**Summary of computed ionisation energy, band gap and electron affinity for films that contain silver**

Listed below are the ionisation energy, band gap and electron affinity of 6 films that contain silver, each computed at the PBE0@PBE level with GPAW 26.7.0. Before the properties were calculated, each structure had been relaxed at the r2SCAN level.

```
crystal        crystal structure    film  ionisation energy (eV)  band gap (eV)  electron affinity (eV)
BaAgAs(11-20)           P6_3/mmc   9.0 Å                    4.07            1.6                   2.503
Ag3PS4(100)               Pmn2_1   3.8 Å                    6.41            3.5                   2.927
AgGaS2(110)                I-42d   6.0 Å                    7.15            3.8                   3.392
TlAgSe(010)                 Pnma   6.9 Å                    5.76            2.3                   3.407
AgCl(001)              rock salt  10.9 Å                    7.14            3.4                   3.779
AgReO4(001)               I4_1/a   8.7 Å                    8.92            4.5                   4.427
```

On the whole, the ionisation energy and the band gap rose together: crystals whose ionisation energy was higher mostly also had a larger band gap. Compared with Ag3PS4(100), AgCl(001) had a higher ionisation energy (7.14 eV against 6.41 eV) but a smaller band gap (3.4 eV against 3.5 eV), contrary to the trend.